In this section I turn to 12 crystals that contain platinum. Their mean nearest-neighbour distances, as listed below, come from calculations with PBE that I carried out in VASP 6.6.1. The column of mean atomic masses stands apart from the others: its values follow from the composition alone.

| crystal | structure | mean atomic mass (u) | mean nearest-neighbour distance (Å) |
|---|---|---|---|
| Cd3CoAgPt3 | P4mm | 136.16 | 2.79 |
| CePt2Si2 | P4/nmm | 117.29 | 2.60 |
| Al4CoNiPt2 | Pm | 76.96 | 2.47 |
| Fe2NiPtB2 | Fmm2 | 64.51 | 2.20 |
| ZnPtO3 | Cmcm | 61.69 | 2.04 |
| PdPt3Si2Ge2 | Cc | 111.64 | 2.48 |
| GaPt6Pb | P4/mmm | 180.93 | 2.78 |
| CoPtMo2Si8 | P2/m | 55.88 | 2.39 |
| Pt3Bi2Se2 | I2_13 | 165.88 | 2.57 |
| Pt3TeO6 | R3 | 80.88 | 2.05 |
| K2PtBr6 | Fm-3m | 83.63 | 2.78 |
| Cu3Pt | Pmmm | 96.43 | 2.58 |

I find that mean nearest-neighbour distance and mean atomic mass tend to rise together: where the mean nearest-neighbour distance is larger, the mean atomic mass is usually higher as well. A counterexample: K2PtBr6 (mean nearest-neighbour distance 2.78 Å, mean atomic mass 83.63 u) and Pt3Bi2Se2 (mean nearest-neighbour distance 2.57 Å, mean atomic mass 165.88 u). The mean nearest-neighbour distance of K2PtBr6 is larger, yet its mean atomic mass is lower. I find Cd3CoAgPt3 and K2PtBr6 almost equal in mean nearest-neighbour distance (2.79 Å and 2.78 Å), yet far apart in mean atomic mass (136.16 u and 83.63 u).